The table lists the maximum shift of a host atom and outward shift of the neighbours of 14 boron vacancies. All values were calculated with PBEsol in GPAW.

| crystal | crystal structure | defect | max. shift of a host atom (Å) | mean outward shift of neighbours (Å) |
|---|---|---|---|---|
| LiBTeS | Pmm2 | B vacancy, cell of 31 atoms | 0.3 | 0.26 |
| LaPbB12 | P4/mmm | B vacancy (site 1 of 3), cell of 27 atoms | 0.2 | 0.03 |
| BaIr2B2 | I4/mmm | B vacancy, cell of 24 atoms | 0.1 | 0.02 |
| AlB3P4 | P-43m | B vacancy, cell of 31 atoms | 0.3 | −0.02 |
| RhB | NiAs type | B vacancy, cell of 31 atoms | 0.2 | −0.02 |
| TaMo2B6 | P6/mmm | B vacancy (site 2 of 2), cell of 35 atoms | 0.1 | −0.02 |
| BP | Imm2 | B vacancy, −1.2% biaxial strain in the (110) plane, cell of 31 atoms | 0.0 | −0.02 |
| W2B | I4/mcm | B vacancy, cell of 23 atoms | 0.0 | −0.03 |
| WB | Cmcm | B vacancy, cell of 27 atoms | 0.0 | −0.03 |
| CeB6 | Pm-3m | B vacancy, cell of 27 atoms | 0.1 | −0.06 |
| MnB2 | P6/mmm | B vacancy, cell of 23 atoms | 0.1 | −0.06 |
| B2SbAs | P-4m2 | B vacancy, cell of 31 atoms | 0.2 | −0.07 |
| YB6 | Pm-3m | B vacancy, cell of 27 atoms | 0.1 | −0.08 |
| AlBP2 | R3m | B vacancy, cell of 27 atoms | 1.7 | −0.30 |

Between the maximum shift of a host atom and the outward shift of the neighbours, this table shows no clear connection. The outward shift of the neighbours ranges from −0.30 Å for the B vacancy in AlBP2 to 0.26 Å for the B vacancy in LiBTeS.